## Calculated elastic constant C44 and transverse speed of sound of crystals that contain antimony

Included here are 7 crystals that contain antimony, each with its elastic constant C44 and transverse speed of sound. The calculations were carried out in the unnamed code at the r2SCAN+D3(BJ)-ATM level.

```
crystal             C44 (GPa)  transverse speed of sound (km/s)
In4Bi3Sb (P-43m)        22.27                               1.6
In4SbN3 (P-43m)         35.52                               2.1
In4SbAs3 (P-43m)        34.05                               2.1
In2SbP (P-4m2)          33.47                               2.2
In4SbP3 (P-43m)         39.89                               2.4
Ga2SbAs (P3m1)          35.11                               2.6
Ba2AlSbO6 (P4/mmm)     135.12                               4.1
```

As a rule, though not without exception, a higher elastic constant C44 is accompanied by a higher transverse speed of sound in this set. The trend does not hold for In4SbN3 and In2SbP. Although In4SbN3 has the higher elastic constant C44 of the two (35.52 GPa versus 33.47 GPa), its transverse speed of sound of 2.1 km/s is lower than that of In2SbP (2.2 km/s). The series In4SbN3 2.1 km/s, In4SbP3 2.4 km/s, In4SbAs3 2.1 km/s replaces one element by the next member of its group each time, yet the transverse speed of sound shows no steady trend. At 4.1 km/s, the transverse speed of sound of Ba2AlSbO6 is the highest in the table, whereas that of In4Bi3Sb, at 1.6 km/s, is the lowest.